For 8 films with (11-20) faces, the electron affinity, ionisation energy and minimum direct gap given here were calculated with PBE, using CP2K.

```json
[
  {"crystal": "SrSb2O6(11-20)", "crystal structure": "P-31m", "film": "10.7 Å", "electron affinity (eV)": 5.36, "ionisation energy (eV)": 7.23, "minimum direct gap (eV)": 1.865},
  {"crystal": "AlGaO3(11-20)", "crystal structure": "R-3", "film": "9.9 Å", "electron affinity (eV)": 4.90, "ionisation energy (eV)": 7.08, "minimum direct gap (eV)": 2.178},
  {"crystal": "LiGaTe2(11-20)", "crystal structure": "R3m", "film": "19.8 Å", "electron affinity (eV)": 4.41, "ionisation energy (eV)": 4.57, "minimum direct gap (eV)": 0.158},
  {"crystal": "GaCuO2(11-20)", "crystal structure": "P6_3/mmc", "film": "6.0 Å", "electron affinity (eV)": 4.37, "ionisation energy (eV)": 4.92, "minimum direct gap (eV)": 0.546},
  {"crystal": "InAlSb2(11-20)", "crystal structure": "R3m", "film": "9.1 Å", "electron affinity (eV)": 3.87, "ionisation energy (eV)": 4.74, "minimum direct gap (eV)": 1.012},
  {"crystal": "B2PN(11-20)", "crystal structure": "P3m1", "film": "7.2 Å", "electron affinity (eV)": 3.85, "ionisation energy (eV)": 4.92, "minimum direct gap (eV)": 1.285},
  {"crystal": "ZnS(11-20)", "crystal structure": "P6_3mc", "film": "5.8 Å", "electron affinity (eV)": 3.57, "ionisation energy (eV)": 6.21, "minimum direct gap (eV)": 2.639},
  {"crystal": "SrPbF4(11-20)", "crystal structure": "R-3m", "film": "8.4 Å", "electron affinity (eV)": 1.46, "ionisation energy (eV)": 6.35, "minimum direct gap (eV)": 4.911}
]
```

The minimum direct gap ranges from 0.158 eV for LiGaTe2(11-20) to 4.911 eV for SrPbF4(11-20). A tendency can be seen for the minimum direct gap to be larger in those crystals whose ionisation energy is higher.

SrSb2O6(11-20) and ZnS(11-20) illustrate that the relation is not strict: SrSb2O6(11-20) has the higher ionisation energy of the two (7.23 eV against 6.21 eV), yet the smaller minimum direct gap (1.865 eV against 2.639 eV). A mean minimum direct gap of 0.961 eV is found for the 3 entries that contain gallium, compared with 2.342 eV for the rest of the table.